The substitution energy and density of states near the Fermi level of 14 bismuth-doped crystals, calculated at the r2SCAN level with the unnamed plane-wave code, are listed in the table.

```
crystal      crystal structure                             defect  substitution energy (eV)  DOS within 0.4 eV of the Fermi level (states/eV per atom)
Ta2PdSe3S3                   –  Bi-doped, sheet, cell of 27 atoms                       1.5                                                       0.18
Ag                    P6_3/mmc         Bi-doped, cell of 48 atoms                       0.6                                                       0.26
Ta3CN2                     R32         Bi-doped, cell of 24 atoms                       6.2                                                       0.27
NiSi2                 fluorite         Bi-doped, cell of 24 atoms                       3.2                                                       0.29
Ta2Nb3C5                  R-3m         Bi-doped, cell of 40 atoms                       7.7                                                       0.30
NbC                  rock salt         Bi-doped, cell of 32 atoms                       7.4                                                       0.32
GeSn2Te4                   P-1         Bi-doped, cell of 35 atoms                       0.1                                                       0.36
ZrTiPd2Si4                  Pm         Bi-doped, cell of 32 atoms                       1.8                                                       0.36
CuRh2Se4                spinel         Bi-doped, cell of 28 atoms                       0.9                                                       0.36
Cu3SbS4                  I-42m         Bi-doped, cell of 32 atoms                       0.2                                                       0.36
Zr2Ti3N5                  R-3m         Bi-doped, cell of 40 atoms                       8.3                                                       0.38
LaNiAuSn2                 Cmme         Bi-doped, cell of 30 atoms                       0.4                                                       0.39
Ta2SiGe                   Imm2         Bi-doped, cell of 32 atoms                       2.7                                                       0.40
Zr3Ti3SiGe2              P-62m         Bi-doped, cell of 54 atoms                       1.2                                                       0.62
```

For the crystals considered here, density of states near the Fermi level and substitution energy vary largely independently of each other. When the crystals are divided according to whether they contain germanium, mean densities of states near the Fermi level of 0.46 states/eV per atom (for the 3 that do) and 0.32 states/eV per atom (for the others) are obtained. The upper end of the density of states near the Fermi level range is occupied by Bi-doped Zr3Ti3SiGe2 (0.62 states/eV per atom) and the lower end by Bi-doped Ta2PdSe3S3 (0.18 states/eV per atom).